For 7 point defects in crystals that contain tellurium, the distance to the site's neighbours and maximum atomic spin moment given in the table were obtained from PBEsol calculations performed with VASP 6.6.1.

| crystal | crystal structure | defect | mean distance to neighbours (Å) | max. spin moment of an atom (μB) |
|---|---|---|---|---|
| Mg4TeSe3 | P-43m | Bi-doped, cell of 32 atoms | 2.85 | 0.30 |
| Cd3TeO6 | P2_1/c | 4.17% N | 2.01 | 0.49 |
| Sr2CaTeO6 | P2_1/c | 8.33% N | 1.98 | 0.52 |
| Cd4Te3Se | R3m | 25% V | 2.67 | 2.53 |
| MnCoTe | half-Heusler | Zn-doped, cell of 24 atoms | 2.65 | 3.63 |
| MnTl2GeTe4 | I-42m | Sn-doped, cell of 32 atoms | 2.79 | 4.07 |
| CdTe | wurtzite | 5.56% Mn, +1.6% biaxial strain in the (0001) plane | 2.71 | 4.18 |

The data do not reveal a clear dependence of the maximum atomic spin moment on the distance to the site's neighbours.